# Results for crystals of two elements: mean nearest-neighbour distance and density

The following 19 crystals of two elements were calculated with SevenNet-l3i5 in SevenNet 0.13.0, and the table gives their mean nearest-neighbour distance and density. Mean atomic masses in the table are derived from the formulae, not from the calculations.

| crystal | mean nearest-neighbour distance (Å) | mean atomic mass (u) | density (g/cm³) |
|---|---|---|---|
| AlAs (wurtzite) | 2.4774 | 51 | 3.59 |
| Mg3S2 (R32) | 2.6559 | 27 | 2.09 |
| TaGe (P6_3/mmc) | 2.5509 | 127 | 9.75 |
| Al3Cu (I4/mmm) | 2.7704 | 36 | 3.97 |
| RbBi2 (cubic Laves) | 3.6272 | 168 | 7.33 |
| Zr3N2 (R-3c) | 2.2786 | 60 | 6.82 |
| AuPb4 (Fd-3m) | 2.7524 | 205 | 10.23 |
| AlMo2 (fluorite) | 2.6190 | 73 | 6.57 |
| MnNi (R-3m) | 2.4717 | 57 | 8.68 |
| SnO2 (P6_3/mmc) | 1.9363 | 50 | 2.80 |
| Mg11Co2 (I-43m) | 2.7922 | 30 | 2.52 |
| Si9Sn7 (R3m) | 2.5254 | 68 | 4.20 |
| NiIr4 (R-3m) | 2.6609 | 166 | 19.50 |
| Nd3Tl (Cu3Au type) | 3.5368 | 159 | 8.45 |
| CoSi (zinc blende) | 2.2097 | 44 | 4.35 |
| Co2Ir (CdI2 type) | 2.5478 | 103 | 13.75 |
| Sc3P2 (P4/m) | 2.6006 | 39 | 3.43 |
| AuPd (I4/mmm) | 2.8313 | 152 | 15.06 |
| WP2 (Cmc2_1) | 2.2801 | 82 | 9.12 |

A higher mean atomic mass mostly goes with a higher density in this set. A counterexample is RbBi2 against Co2Ir: its mean atomic mass is higher (168 u against 103 u), but its density of 7.33 g/cm³ is lower than the 13.75 g/cm³ of Co2Ir. RbBi2 is the less dense of the two although its atoms are heavier than those of Co2Ir. The reason is its larger volume per atom, 38.040 Å³ against 12.485 Å³. Since density is mean atomic mass divided by volume per atom, this accounts for the difference. The highest density in the table belongs to NiIr4 (19.50 g/cm³), the lowest to Mg3S2 (2.09 g/cm³).